Results for crystals with the fluorite structure: linear thermal expansion coefficient at 300 K and shear modulus

Below are linear thermal expansion coefficient at 300 K and shear modulus for 11 crystals with the fluorite structure. All numbers come from our own LDA calculations in Quantum ESPRESSO.

| crystal | linear thermal expansion at 300 K (×10⁻⁶/K) | shear modulus (GPa) |
|---|---|---|
| LaH2 | 4.68 | 33 |
| CaH2 | 10.98 | 34 |
| HgF2 | 19.12 | 19 |
| SrCl2 | 19.55 | 17 |
| VH2 | 4.52 | 100 |
| CoSi2 | 7.81 | 77 |
| CaF2 | 15.85 | 48 |
| BaF2 | 14.92 | 27 |
| BaCl2 | 18.46 | 14 |
| CdF2 | 15.36 | 36 |
| CaCl2 | 22.00 | 17 |

The table shows the linear thermal expansion coefficient at 300 K mostly running against the shear modulus: higher shear modulus, smaller linear thermal expansion coefficient at 300 K. CaF2 and LaH2 do not fit the tendency. With the higher shear modulus (48 GPa against 33 GPa), CaF2 still has the larger linear thermal expansion coefficient at 300 K (15.85 ×10⁻⁶/K against 4.68 ×10⁻⁶/K). Among these crystals, 3 contain chlorine. Their shear modulus averages 16 GPa, while the rest average 47 GPa.